Below are Debye temperature, minimum optical phonon frequency, shear modulus and longitudinal speed of sound for 14 crystals of four elements. All values come from PET-OMat-S calculations run in UPET.

```
crystal              elastic Debye temperature (K)  min. optical phonon at Γ (cm⁻¹)  shear modulus (GPa)  longitudinal speed of sound (km/s)
TaNb2CN2 (Amm2)                                654                            177.8               197.24                                 7.5
Hf4NbCrN6 (P-3m1)                              496                             69.2               131.27                                 6.0
TaVAsP (Imm2)                                  425                            164.7                92.39                                 5.6
ZrHfW2Si4 (Pm)                                 399                             80.3                89.50                                 5.5
Zr3Co3SiGe2 (P-62m)                            425                             62.6                76.03                                 5.9
Co2SbAsSe2 (P2_1)                              396                            103.8                72.79                                 5.3
HfV2WO8 (P2)                                   401                            109.3                49.96                                 5.9
VPd3Pt2Si3 (Pm)                                288                             58.6                46.78                                 4.7
HfTiCuBi3 (Pmm2)                               206                             49.0                34.27                                 3.3
Al5Sb2As2P (R3m)                               343                             41.7                33.97                                 5.4
In2Ni3Pd3Sb2 (Pmm2)                            225                             44.7                27.53                                 4.1
Cu3Au4PdSn4 (C2/m)                             182                             20.4                23.75                                 3.3
BeCd2Te2Se (I-4m2)                             207                             42.1                19.66                                 3.6
Cs2NaCoF6 (Fm-3m)                              245                             74.4                16.20                                 3.6
```

Debye temperature and minimum optical phonon frequency mostly change together, with higher Debye temperatures going along with higher minimum optical phonon frequencies. The trend does not always hold. Zr3Co3SiGe2 has a higher Debye temperature than Co2SbAsSe2 (425 K against 396 K), yet its minimum optical phonon frequency is lower: 62.6 cm⁻¹ compared with 103.8 cm⁻¹.

No crystal in the table exceeds the minimum optical phonon frequency of TaNb2CN2, 177.8 cm⁻¹, and none falls below that of Cu3Au4PdSn4, 20.4 cm⁻¹. The 3 crystals that contain palladium have a mean minimum optical phonon frequency of 41.2 cm⁻¹, the others one of 88.6 cm⁻¹.

Calculations of this kind do not show whether all of these crystals can be made. Some exist only on paper.